Below are 8 crystals with the rock-salt structure with their maximum zone-centre phonon frequency without LO shift and mean nearest-neighbour distance. All values were calculated with MACE-MPA-0 using MACE 0.3.16.

| crystal | max. phonon at Γ, no LO shift (cm⁻¹) | mean nearest-neighbour distance (Å) |
|---|---|---|
| SnP | 118 | 2.776 |
| TmSb | 128 | 3.070 |
| GdN | 134 | 2.496 |
| SiSn | 173 | 2.811 |
| ZrB | 230 | 2.460 |
| HfB | 234 | 2.429 |
| TaO | 313 | 2.230 |
| TiB | 479 | 2.249 |

The tendency is clear but not strict: a higher maximum zone-centre phonon frequency without LO shift usually means a smaller mean nearest-neighbour distance. The tendency fails for TmSb and SnP. Although TmSb has the higher maximum zone-centre phonon frequency without LO shift (128 cm⁻¹ against 118 cm⁻¹), its mean nearest-neighbour distance is larger (3.070 Å against 2.776 Å). The largest mean nearest-neighbour distance in the table belongs to TmSb (3.070 Å), the smallest to TaO (2.230 Å). Replacing one element by the next one down its group does not change the mean nearest-neighbour distance in one direction: TiB 2.249 Å, ZrB 2.460 Å, HfB 2.429 Å.